**Mean nearest-neighbour distance and band gap for films that contain antimony**

For 7 films that contain antimony we calculated the mean nearest-neighbour distance and band gap with PBE in VASP. The values are set out in the following table.

```
crystal,crystal structure,film,mean nearest-neighbour distance (Å),band gap (eV)
ScAlSb2(001),–,"12 Å, Al at the surface",2.876,0.000
Al4GaSb4As(010),Cm,8.7 Å,2.597,0.839
Ni2SbTe2(11-20),P6_3/mmc,3.9 Å,2.467,0.000
NiSb2(001),Pnnm,11.7 Å,2.508,0.000
AlInSbP(11-20),P3m1,6.4 Å,2.516,0.342
PdSb(10-10),NiAs type,14.3 Å,2.735,0.000
LaScSb2(001),–,"13 Å, Sc at the surface",3.036,0.000
```

The mean nearest-neighbour distance ranges from 2.467 Å for Ni2SbTe2(11-20) to 3.036 Å for LaScSb2(001). The mean nearest-neighbour distance shows no clear dependence on the band gap in these results.